## Comparison of crystals of three elements by calculated formation energy and volume per atom

For 10 crystals of three elements, the formation energy and volume per atom were calculated with PBE+U using VASP 6.6.1, and the results are given in the table.

```
crystal    structure  formation energy (eV/atom)  volume per atom (Å³)
Eu3Ga2Fe6      Im-3m                        0.09                 17.44
GdRuSn4       I4/mcm                       −0.32                 24.64
GdMn4Si2        Pnnm                       −0.43                 14.01
EuPt5Sn          R-3                       −0.56                 19.13
MgNi4O6         Cmcm                       −1.42                  9.50
Zn5Ni3O8        P3m1                       −1.49                 12.30
GdAg3Cl6         R-3                       −1.55                 26.40
VWO4          Pna2_1                       −2.29                 11.26
Ca4Mn3O10     I4/mmm                       −2.57                 11.31
VTl2F5          Cmcm                       −2.67                 20.80
```

No clear relation between volume per atom and formation energy is apparent in this table. For the remaining crystals the mean volume per atom is 20.40 Å³, whereas for the 4 crystals that contain oxygen it is 11.09 Å³. The volume per atom is largest for GdAg3Cl6 (26.40 Å³) and smallest for MgNi4O6 (9.50 Å³).